This table reports the density and volume per atom of 9 crystals of two elements, calculated with PBE using VASP. As for the mean atomic mass, it is fixed by the formula and does not depend on the calculations. Volumes from PBE are usually slightly larger than measured, so the densities are slightly too low.

```
crystal,structure,density (g/cm³),volume per atom (Å³),mean atomic mass (u)
CuI,P1,4.44,35.6,95.22
Sc3Te2,P4/mmm,4.68,27.7,78.01
TiAl,P6_3/mmc,2.61,23.8,37.42
HCl,Fmmm,1.47,20.6,18.23
Nb2Cl3,R-3c,4.71,20.6,58.43
Be2Tl,P4_2/mnm,6.72,18.3,74.13
InH,rock salt,6.04,15.9,57.91
WSi,rock salt,11.08,15.9,105.96
HfO2,P1,10.38,11.2,70.16
```

At the upper end of the range of volume per atom lies CuI with 35.6 Å³, and at the lower end HfO2 with 11.2 Å³. Crystals with a larger volume per atom tend to have a lower density. An exception is Sc3Te2: its volume per atom (27.7 Å³) is larger than that of HCl (20.6 Å³), yet its density, 4.68 g/cm³, is higher than that of HCl (1.47 g/cm³). The higher density of Sc3Te2 compared with HCl comes from the mean atomic mass alone, which is 78.01 u against 18.23 u. This heavier mass more than makes up for the larger volume per atom of Sc3Te2.